For 14 point defects in crystals that contain silicon, the distance to the site's neighbours and density of states near the Fermi level were computed with r2SCAN+D3(BJ)-ATM in the unnamed plane-wave code, and the results appear in the table.

```
crystal	crystal structure	defect	mean distance to neighbours (Å)	DOS within 0.4 eV of the Fermi level (states/eV per atom)
Si3C	Imm2	1.85% B	1.73	0.096
Si3Ge2C	Cm	Al-doped, cell of 36 atoms	2.01	0.063
Si2GeSnC2	Imm2	Ga-doped, cell of 30 atoms	2.01	0.133
WSiC2	P3m1	Ga-doped, cell of 48 atoms	2.02	0.317
NbWSi2C4	P3m1	B-doped, cell of 32 atoms	2.09	0.334
NbSiC2	P3m1	Sc-doped, cell of 32 atoms	2.14	0.296
TaSiC2	P3m1	As-doped, cell of 48 atoms	2.23	0.142
TaW2Si6	C2/m	Hf-doped, cell of 45 atoms	2.68	0.210
ZrHfTi2Si8	Cm	12.5% Ta	2.69	0.284
HfTiSi2Ge2	F222	25% Sc	2.79	0.351
ScZnSi	P-6m2	16.7% Ti	2.85	0.370
TaV2MoSi4	Pmm2	12.5% Zr	2.85	0.556
Ti3IrSi4	Pm	25% Bi	2.92	0.564
ThCu2Si2	I4/mmm	Sr-doped, cell of 25 atoms	3.17	0.239
```

Crystals with a higher density of states near the Fermi level mostly had a larger distance to the site's neighbours as well. Not every pair followed this tendency. Ga-doped WSiC2 had the higher density of states near the Fermi level (0.317 states/eV per atom against 0.210 states/eV per atom for Hf-doped TaW2Si6), yet its distance to the site's neighbours was smaller: 2.02 Å against 2.68 Å. At one end of the range was Sr-doped ThCu2Si2, with a distance to the site's neighbours of 3.17 Å. At the other was Si3C with 1.85% B, with 1.73 Å. For the 7 crystals that contain carbon, the average distance to the site's neighbours was 2.03 Å. The remaining crystals averaged 2.85 Å.